Calculated density, mean nearest-neighbour distance, formation energy and net spin moment per atom of crystals of space group Pmmm

The table below lists 14 crystals of space group Pmmm with their density, mean nearest-neighbour distance, formation energy and net spin moment per atom. All values were calculated with PBEsol in VASP.

| crystal | density (g/cm³) | mean nearest-neighbour distance (Å) | formation energy (eV/atom) | net moment per atom (μB) |
|---|---|---|---|---|
| SrCaHfMnO6 | 6.320 | 2.074 | -2.8783 | 0.30 |
| CoIr3 | 19.963 | 2.603 | 0.0150 | 0.31 |
| NbVIr2O8 | 8.473 | 1.962 | -1.7165 | 0.05 |
| MnCoNi3Pt3 | 14.503 | 2.557 | -0.1441 | 1.02 |
| Fe3Ni5Pt4 | 13.912 | 2.554 | -0.1574 | 1.13 |
| Mn2FeNi5 | 8.835 | 2.474 | -0.0312 | 1.28 |
| Mn2GaPt | 11.486 | 2.620 | -0.2407 | 0.00 |
| Mn2FeNi12Pt | 10.049 | 2.468 | -0.0668 | 1.04 |
| Fe2CoPt | 12.471 | 2.496 | -0.0591 | 1.81 |
| Al4CoNi2Ag | 6.450 | 2.490 | -0.4719 | 0.05 |
| MnFe2Co4Ni5 | 9.122 | 2.449 | -0.0241 | 1.35 |
| ZrCo7Si8 | 6.614 | 2.356 | -0.4911 | 0.07 |
| Fe2CoNi4Pd | 9.501 | 2.460 | -0.0383 | 1.28 |
| HfVIrWO8 | 9.114 | 1.965 | -2.1477 | 0.18 |

Crystals with a larger net spin moment per atom tend to have a higher formation energy as well, though not in every case. Not every pair follows this. For SrCaHfMnO6 the net spin moment per atom is 0.30 μB and the formation energy is -2.8783 eV/atom. For Mn2GaPt they are 0.00 μB and -0.2407 eV/atom. So the larger net spin moment per atom here comes with the lower formation energy.

A further counterexample: Fe2CoPt has a larger net spin moment per atom than CoIr3 (1.81 μB and 0.31 μB), yet the formation energy of Fe2CoPt is lower, at -0.0591 eV/atom against 0.0150 eV/atom for CoIr3. Crystals that contain iron (6 of them) have a mean net spin moment per atom of 1.31 μB, whereas the other crystals average 0.25 μB.